For 7 crystals that contain chlorine, the table gives the effective hole mass and band gap. These are calculated values, obtained with PBE in Quantum ESPRESSO 7.5. The structures used here come from an earlier relaxation with PBEsol. Only the mean atomic mass is not a calculated result. It is obtained from the chemical formula.

\begin{tabular}{lrrrr}
\hline
crystal & structure & hole mass (mₑ) & band gap (eV) & mean atomic mass (u) \\
\hline
Sr3PCl3 & Pm-3m & 0.42 & 1.581 & 57 \\
Cs2AgSbCl6 & Fm-3m & 0.38 & 1.226 & 71 \\
CsKAgSbCl6 & F-43m & 0.37 & 1.202 & 61 \\
Bi2SeCl2O & P-4m2 & 0.64 & 0.847 & 97 \\
Cs5Br2Cl3 & Cmmm & 1.29 & 4.905 & 93 \\
RbCl & CsCl type & 1.45 & 5.144 & 60 \\
RbKPtCl6 & F-43m & 2.48 & 1.796 & 59 \\
\hline
\end{tabular}

In this table, RbKPtCl6 has the largest effective hole mass, at 2.48 mₑ, and CsKAgSbCl6 the smallest, at 0.37 mₑ. On the whole, a larger band gap goes with a larger effective hole mass, but not in every case. Compare Cs2AgSbCl6 and Bi2SeCl2O. The band gap is larger for Cs2AgSbCl6 (1.226 eV against 0.847 eV), but the effective hole mass of Cs2AgSbCl6 is smaller (0.38 mₑ against 0.64 mₑ), contrary to the trend.

PBE tends to underestimate band gaps compared with measurements.